This table brings together 12 crystals that contain ruthenium and reports their densities of states near the Fermi level, which we compute with WC in FLEUR MaX-R8.1. Before these calculations, the crystal structures had been relaxed with r2SCAN. Unlike the other columns, the mean atomic mass needs no calculation, since the formula fixes it.

```
crystal     structure  mean atomic mass (u)  DOS within 0.2 eV of the Fermi level (states/eV per atom)
NiPd2RuSi4         Pm                 60.62                                                       0.25
Sr2ZrRuO6      P4/mmm                 46.35                                                       0.34
Zr2RuN3         P-3m1                 54.26                                                       0.37
Al3PtRu2       P4/mmm                 79.69                                                       0.47
CaRu2PbO6       I-42m                 54.54                                                       0.59
Ta2NbRu3       P4/mmm                126.34                                                       0.70
AlRu5           P-6m2                 88.72                                                       0.74
Ru3Si2          P-3m1                 71.88                                                       1.05
Ru4AsP           P4mm                 85.03                                                       1.12
Ru8W           I4/mmm                110.27                                                       1.12
Ti2TaRu4Mo     P4/mmm                 97.11                                                       1.13
NiRu2          P4/nmm                 86.94                                                       1.29
```

At the top of the range in density of states near the Fermi level stands NiRu2 with 1.29 states/eV per atom. At the bottom stands NiPd2RuSi4 with 0.25 states/eV per atom. The table shows a tendency for the density of states near the Fermi level to increase along with the mean atomic mass. Compare Ta2NbRu3 with NiRu2: the mean atomic mass of Ta2NbRu3, 126.34 u, exceeds that of NiRu2, 86.94 u, yet the density of states near the Fermi level of Ta2NbRu3, 0.70 states/eV per atom, is lower than the 1.29 states/eV per atom of NiRu2.